### Computed electron affinity and band gap for films that contain antimony

This table collects PBE results for the electron affinity and band gap of 15 films that contain antimony. I performed the calculations with Quantum ESPRESSO. The structures used here had been relaxed beforehand with PBEsol, a different method.

```
crystal,crystal structure,film,electron affinity (eV),band gap (eV)
BiSb(11-20),R3m,13.3 Å,4.181,0.21
Al7Sb2As5(110),–,"14 Å, Sb at the surface",4.421,0.28
Sb4Te3Se3(010),C2/m,8.3 Å,4.080,0.68
Si4SbN3O2(110),–,"9 Å, Sb at the surface",4.246,0.68
Al5Sb3As2(100),I-4m2,8.5 Å,4.176,0.70
AlGaInSb3(11-20),P3m1,8.9 Å,3.922,0.72
GaInSbAs(11-20),R3m,8.6 Å,3.910,0.80
LiSbTe2(10-10),P-3m1,14.8 Å,4.088,0.82
Al2SbAs(11-20),R3m,8.4 Å,4.214,0.85
Ca4Sb2Se(11-20),P-6m2,12.4 Å,2.742,0.88
Na2Mg2SbAs(110),Pmma,9.0 Å,3.115,0.91
In2SbP(11-20),R3m,8.7 Å,3.889,0.94
TlSbPBr(11-20),R3m,7.9 Å,3.070,1.13
Si2Ge2SbN3O2(100),–,"10 Å, Sb at the surface",3.363,1.14
Si15Sb2N18(0001),–,"7 Å, Sb at the surface",3.674,1.54
```

In general, the electron affinity is smaller where the band gap is larger, although the trend is not strict. An exception: Al2SbAs(11-20) has a larger band gap than Sb4Te3Se3(010) (0.85 eV against 0.68 eV), yet its electron affinity of 4.214 eV is larger than the 4.080 eV of Sb4Te3Se3(010). Averaged over the 3 crystals that contain silicon, the band gap is 1.12 eV. The remaining crystals average 0.74 eV.